Collected here are 8 films that contain oxygen together with their minimum direct gap and electron affinity, as calculated in VASP 6.6.1 with TM. The geometries were taken from an earlier relaxation with HSE06, a method different from the one used here.

\begin{tabular}{lrrrr}
\hline
crystal & crystal structure & film & minimum direct gap (eV) & electron affinity (eV) \\
\hline
SrTa2O6(10-11) & P-31m & 10.4 Å & 4.354 & 2.75 \\
ScZrTaO6(100) & P4\_2nm & 4.8 Å & 4.042 & 3.69 \\
HfO2(110) & P2\_1/c & 7.2 Å & 3.259 & 2.83 \\
ZnSiO3(11-20) & R-3 & 9.5 Å & 3.040 & 4.08 \\
NbGaO4(001) & P2/c & 4.9 Å & 2.872 & 4.18 \\
GaBiTeO6(11-20) & P312 & 10.4 Å & 2.552 & 4.57 \\
CaSnO3(10-11) & R-3 & 18.2 Å & 1.878 & 3.21 \\
Ga2O3(010) & Pbcn & 10.0 Å & 1.187 & 5.50 \\
\hline
\end{tabular}

On the whole, the electron affinity is smaller where the minimum direct gap is larger, although the rule is not strict. Not every pair fits, however. Compared with CaSnO3(10-11), ZnSiO3(11-20) has the larger minimum direct gap, 3.040 eV against 1.878 eV, and still its electron affinity of 4.08 eV is larger than the 3.21 eV of CaSnO3(10-11). The largest electron affinity belongs to Ga2O3(010) (5.50 eV) and the smallest to SrTa2O6(10-11) (2.75 eV). Among the crystals, 3 contain gallium. Their electron affinity averages 4.75 eV, while that of the others averages 3.31 eV.